For 8 crystals of space group Pm, the formation energies given here were calculated with PBE, using SIESTA 5.4.2. The mean atomic mass is taken from the formula of each crystal, not from the calculations.

```json
[
  {"crystal": "GeSn5N8", "mean atomic mass (u)": 55.59, "formation energy (eV/atom)": 0.28},
  {"crystal": "AuB3Sb3", "mean atomic mass (u)": 84.95, "formation energy (eV/atom)": 0.62},
  {"crystal": "AuB3P3", "mean atomic mass (u)": 46.05, "formation energy (eV/atom)": 0.20},
  {"crystal": "ZrHfV2Si4", "mean atomic mass (u)": 60.49, "formation energy (eV/atom)": -0.61},
  {"crystal": "Ti2Ta3NbC6", "mean atomic mass (u)": 66.96, "formation energy (eV/atom)": -0.81},
  {"crystal": "Co3PdGe4", "mean atomic mass (u)": 71.72, "formation energy (eV/atom)": -0.19},
  {"crystal": "Al2Ga6Sb2AsP5", "mean atomic mass (u)": 59.10, "formation energy (eV/atom)": -0.33},
  {"crystal": "AuB3As3", "mean atomic mass (u)": 64.88, "formation energy (eV/atom)": 0.44}
]
```

Among these crystals, AuB3Sb3 has the highest formation energy, at 0.62 eV/atom, and Ti2Ta3NbC6 the lowest, at -0.81 eV/atom. For the crystals listed, the mean atomic mass and the formation energy appear to be unrelated in any clear way. For AuB3P3 0.20 eV/atom, AuB3As3 0.44 eV/atom, AuB3Sb3 0.62 eV/atom, where a single element moves down its group, the formation energy rises from each crystal to the next. The calculations say nothing about whether all of these crystals can be made. A number of them are known only in theory.